**Density and mean nearest-neighbour distance of crystals of space group Cmmm from calculation**

Using r2SCAN in VASP 6.6.1, we calculated the density and mean nearest-neighbour distance of 10 crystals of space group Cmmm, which the table below summarizes. The mean atomic mass follows from the formula alone and does not depend on the calculations.

\begin{tabular}{lrrr}
\hline
crystal & density (g/cm³) & mean nearest-neighbour distance (Å) & mean atomic mass (u) \\
\hline
Al2Mo & 5.5 & 2.6125 & 49.97 \\
Al3Ni & 4.2 & 2.6109 & 34.91 \\
Ti2NbCo9 & 8.8 & 2.4950 & 59.92 \\
Ga3AlN4 & 6.6 & 2.0750 & 36.52 \\
V2AlB2 & 4.9 & 2.0644 & 30.10 \\
Al6CuPt3Rh2 & 10.2 & 2.6189 & 84.71 \\
ZrTi2GeO8 & 5.0 & 1.9428 & 32.30 \\
Zr2TiPb3O9 & 8.0 & 2.1174 & 66.39 \\
SrLaCuO4 & 6.4 & 2.1141 & 50.58 \\
MgSn2PbTe4 & 6.5 & 3.0959 & 122.42 \\
\hline
\end{tabular}

The largest mean nearest-neighbour distance in the set belongs to MgSn2PbTe4, at 3.0959 Å, while ZrTi2GeO8 has the smallest mean nearest-neighbour distance, at 1.9428 Å. Where the mean atomic mass is higher, the mean nearest-neighbour distance is usually larger too.

The trend does not hold for Zr2TiPb3O9 and Al2Mo. Although the mean atomic mass of Zr2TiPb3O9 is higher (66.39 u compared with 49.97 u), its mean nearest-neighbour distance is smaller, at 2.1174 Å against 2.6125 Å. A second exception is found for SrLaCuO4 and Al3Ni. SrLaCuO4 has the higher mean atomic mass of the two (50.58 u against 34.91 u), yet its mean nearest-neighbour distance is smaller than that of Al3Ni (2.1141 Å against 2.6109 Å).